## Elastic constant C11, density and minimum direct gap for a set of crystals of space group P6_3/mmc

The table lists the elastic constant C11, density and minimum direct gap of 10 crystals of space group P6_3/mmc. All values were calculated with LDA in CP2K 2026.2.

```
crystal  C11 (GPa)  density (g/cm³)  minimum direct gap (eV)
InSe          70.8              5.7                    0.279
InTe          57.5              5.8                    0.287
GaCuS2       107.0              4.4                    0.480
InS           83.3              4.8                    0.681
GaSe         102.6              5.2                    0.788
MoTe2        137.2              7.8                    1.048
AlInS3       126.5              4.0                    1.121
MoSe2        191.9              7.1                    1.511
MoS2         252.0              5.2                    1.776
YCuO2        204.1              5.2                    2.772
```

- The elastic constant C11 and the minimum direct gap tend to rise together. Where the elastic constant C11 is higher, the minimum direct gap is mostly larger too.
- InSe does not fit the pattern when set beside InTe. Its elastic constant C11 is higher (70.8 GPa against 57.5 GPa). Its minimum direct gap is smaller (0.279 eV against 0.287 eV).
- Of all crystals in the table, MoS2 has the highest elastic constant C11, at 252.0 GPa. The lowest elastic constant C11 belongs to InTe, at 57.5 GPa.